**Crystals with the rock-salt structure: calculated effective hole mass, band gap and effective electron mass**

The following table summarizes the effective hole mass, band gap and effective electron mass of 9 crystals with the rock-salt structure, as calculated with FLEUR at the LDA level. Prior to these calculations, all structures were relaxed at the PBEsol level.

| crystal | hole mass (mₑ) | band gap (eV) | electron mass (mₑ) |
|---|---|---|---|
| CsF | 1.788 | 5.19 | 0.4 |
| KBr | 1.182 | 4.08 | 0.4 |
| MgO | 0.846 | 4.62 | 0.3 |
| CaO | 0.815 | 3.47 | 0.5 |
| SrO | 0.807 | 3.15 | 0.5 |
| RbH | 0.772 | 2.49 | 0.4 |
| CsH | 0.591 | 1.88 | 0.4 |
| BaSe | 0.453 | 1.79 | 0.4 |
| CaSe | 0.371 | 1.83 | 0.4 |

On the whole, crystals with a larger band gap are found to have a larger effective hole mass. An exception is found for MgO and KBr. The band gap of MgO is larger (4.62 eV against 4.08 eV), yet its effective hole mass is smaller (0.846 mₑ against 1.182 mₑ).